### Debye temperature and basal-plane Drude plasma energy across a set of crystals that contain silicon

For 9 crystals that contain silicon, we calculated the Debye temperature and basal-plane Drude plasma energy with PBEsol in VASP, and the results are listed in the table.

| crystal | structure | elastic Debye temperature (K) | basal-plane Drude plasma energy (eV) |
|---|---|---|---|
| SiSn3 | P-4m2 | 241.47 | 8.9 |
| ZrTaSi2 | P4/mmm | 354.37 | 4.3 |
| CaIrSi3 | I4mm | 356.65 | 4.2 |
| YPd2Si2 | I4/mmm | 373.67 | 4.6 |
| Hf2Si | I4/mcm | 375.79 | 2.8 |
| WSi | WC type | 424.86 | 3.5 |
| ZrPtRuSi2 | I-4m2 | 431.28 | 4.3 |
| Al2Ru3Si | P-3m1 | 553.03 | 6.3 |
| Nb2Si2CN | P4mm | 670.16 | 6.1 |

Of all the crystals listed, SiSn3 has the highest basal-plane Drude plasma energy (8.9 eV) and Hf2Si the lowest (2.8 eV). If you look for a link between basal-plane Drude plasma energy and Debye temperature in these data, you will not find a clear one.